## Calculated change in volume per atom and distance to the site's neighbours of point defects in crystals that contain molybdenum

This table gives change in volume per atom and distance to the site's neighbours for 17 point defects in crystals that contain molybdenum. Calculations done in UPET 0.3.1 at the PET-OMat-S+D3(BJ) level.

```
crystal     crystal structure                      defect  change in volume (%)  mean distance to neighbours (Å)
WMoO4                   P-6m2                    6.25% Cl                   6.1                             2.46
WMoSe2S2                 P3m1  Bi-doped, cell of 36 atoms                   1.3                             2.85
Mo2Se3S                Pmn2_1  Cl-doped, cell of 24 atoms                  -0.4                             2.47
Mo4Se5S3                 P3m1                       20% P                  -2.9                             2.43
WMo3Se2S6                P3m1                       25% N                  -3.2                             2.03
Mo4TeSeS6                  Pm  Br-doped, cell of 24 atoms                   1.2                             2.61
MoSnS4                  P-6m2                    6.25% Cl                   0.8                             2.76
Mo2TeSe2S                P3m1                      25% As                  -0.9                             2.56
WMo3SeS7                 P3m1                    16.7% Re                  -0.4                             2.40
MoSeS                    P3m1                      25% Sb                   5.4                             2.77
MoS2                 P6_3/mmc  Ce-doped, cell of 24 atoms                   3.3                             2.60
MoTeS                  P6_3mc                       25% N                  -3.9                             2.04
WMo3Se7S                 P3m1   I-doped, cell of 36 atoms                   1.2                             2.73
W3MoS8                   Pmm2  Fe-doped, cell of 24 atoms                  -1.5                             2.32
W3MoTe4Se4                 Cm                    12.5% Sb                  -0.6                             2.76
Mo4TeSe3S4               P3m1  Ta-doped, cell of 36 atoms                   0.3                             2.59
WMoTeSe3                 P3m1                     16.7% P                  -1.2                             2.45
```

The change in volume per atom of WMoO4 with 6.25% Cl is the largest here, 6.1 %. That of MoTeS with 25% N is the smallest, -3.9 %. Sorting by change in volume per atom roughly sorts by distance to the site's neighbours too. A larger change in volume per atom mostly goes with a larger distance to the site's neighbours. WMoO4 with 6.25% Cl is an exception with respect to W3MoTe4Se4 with 12.5% Sb. Its change in volume per atom is larger (6.1 % against -0.6 %), but its distance to the site's neighbours is smaller (2.46 Å against 2.76 Å).